For 8 point defects in crystals that contain tin, the table gives the outward shift of the neighbours, maximum gap near the Fermi level and maximum shift of a host atom as calculated with PBEsol in GPAW.

\begin{tabular}{lrrrrr}
\hline
crystal & crystal structure & defect & mean outward shift of neighbours (Å) & max. gap near the Fermi level (eV) & max. shift of a host atom (Å) \\
\hline
SnSeS & – & Sn vacancy (next to 2 S and 4 Se), sheet, cell of 26 atoms & -0.10 & 0.83 & 1.1 \\
GeSn3O8 & P2/m & Ge-on-Sn antisite (site 2 of 2), cell of 24 atoms & -0.11 & 0.62 & 0.1 \\
Si4SnC5 & R3m & Sn-on-Si antisite (site 4 of 4), cell of 40 atoms & 0.17 & 1.07 & 0.2 \\
Ga4SnSe7 & Pc & Se vacancy (site 6 of 7), cell of 23 atoms & -0.40 & 0.35 & 0.5 \\
GeSnO4 & Cmmm & Ge-on-Sn antisite, cell of 24 atoms & -0.10 & 0.69 & 0.1 \\
Si2SnC3 & P3m1 & Si-on-Sn antisite, cell of 54 atoms & -0.19 & 0.77 & 0.2 \\
GeSn2Se6 & – & Sn-on-Se antisite (next to 1 Ge and 2 Sn), sheet, cell of 27 atoms & 0.26 & 0.34 & 0.6 \\
SiSn3C4 & P-43m & Si-on-Sn antisite, cell of 32 atoms & -0.21 & 1.50 & 0.2 \\
\hline
\end{tabular}

The Si-on-Sn antisite in SiSn3C4 has the largest maximum gap near the Fermi level in the table, 1.50 eV, and the Sn-on-Se antisite in GeSn2Se6 the smallest, 0.34 eV. Sorting by outward shift of the neighbours does not bring the maximum gap near the Fermi level into any recognisable order for this set. Grouping the crystals helps here: the 3 that contain carbon have a mean maximum gap near the Fermi level of 1.11 eV, the rest a mean of 0.57 eV.